# Computed maximum atomic spin moment and volume per atom for crystals of space group P6/mmm

The table below lists the maximum atomic spin moment and volume per atom of 6 crystals of space group P6/mmm, calculated with PBEsol in VASP.

| crystal | max. spin moment of an atom (μB) | volume per atom (Å³) |
|---|---|---|
| TbYAl4 | 5.81 | 20.5 |
| SmAl3Co2 | 5.39 | 15.8 |
| CaMg9Fe2 | 2.41 | 20.9 |
| ErSi2 | 2.37 | 17.8 |
| HfMn6Ge6 | 1.95 | 13.5 |
| Fe3Ge2Pb | 1.24 | 15.0 |

At 20.9 Å³, CaMg9Fe2 has the largest volume per atom in the table, and HfMn6Ge6, at 13.5 Å³, has the smallest. In most cases, a crystal with a larger maximum atomic spin moment than another also has the larger volume per atom of the two. Compared with CaMg9Fe2, TbYAl4 has a larger maximum atomic spin moment (5.81 μB versus 2.41 μB) but a smaller volume per atom (20.5 Å³ versus 20.9 Å³), contrary to the general pattern.